This table gathers calculated values of minimum direct gap and volume per atom for 10 crystals that contain oxygen. The calculations used vdW-DF-C09 and were run in SIESTA 5.4.2.

| crystal | minimum direct gap (eV) | volume per atom (Å³) |
|---|---|---|
| TiO2 (fluorite) | 1.854 | 9.151 |
| Ca2TiSnO6 (Fm-3m) | 3.241 | 12.355 |
| LaTaO4 (P2/c) | 4.103 | 13.629 |
| SrHf2SnO6 (P4/mmm) | 2.957 | 13.867 |
| Ba2CaWO6 (I4/m) | 2.823 | 14.697 |
| MgPbO2 (P4mm) | 1.972 | 16.915 |
| MgSn3O4 (I4mm) | 1.794 | 17.271 |
| MgSn5O6 (P4mm) | 1.496 | 17.321 |
| CdSn5O6 (P4mm) | 0.899 | 17.327 |
| Ba2PbO4 (I4/mmm) | 1.427 | 17.903 |

Among these crystals, LaTaO4 has the largest minimum direct gap (4.103 eV) and CdSn5O6 the smallest (0.899 eV). As a general tendency, the minimum direct gap is smaller in crystals whose volume per atom is larger. SrHf2SnO6 and TiO2 go against this trend: SrHf2SnO6 has the larger volume per atom of the two (13.867 Å³ against 9.151 Å³), yet its minimum direct gap is larger (2.957 eV against 1.854 eV).